Calculated density of states near the Fermi level and work function for 14 films with (111) faces. Method: PBE. Code: GPAW. Before these runs, all structures were relaxed with PBEsol.

```
crystal        crystal structure                     film  DOS within 0.2 eV of the Fermi level (states/eV per atom)  work function (eV)
Ag(111)                      fcc                   21.1 Å                                                        0.3               4.443
Au(111)                        –  12 Å, Au at the surface                                                        0.3               5.142
Ga2Au(111)          antifluorite                   10.5 Å                                                        0.4               4.273
AgRu2Ge3(111)                  –  14 Å, Ag at the surface                                                        0.5               4.016
In(111)                      bcc                    6.4 Å                                                        0.5               3.917
CoSi2(111)                     –   9 Å, Si at the surface                                                        0.7               5.138
Mo(111)                      bcc                    9.9 Å                                                        0.7               3.998
TiZn3(111)            Cu3Au type                   11.1 Å                                                        0.8               3.883
W(111)                       bcc                    6.4 Å                                                        0.9               4.079
Co(111)                      fcc                   22.0 Å                                                        1.1               5.087
Ir2Ru3(111)                    –  11 Å, Ir at the surface                                                        1.1               5.337
Ta(111)                        –  13 Å, Ta at the surface                                                        1.3               3.786
Pt(111)                      fcc                   11.4 Å                                                        2.0               5.641
Pd(111)                      fcc                   11.2 Å                                                        2.2               5.225
```

Largest value of work function is for Pt(111) (5.641 eV). Smallest is for Ta(111) (3.786 eV). Sorting by density of states near the Fermi level says little about work function here.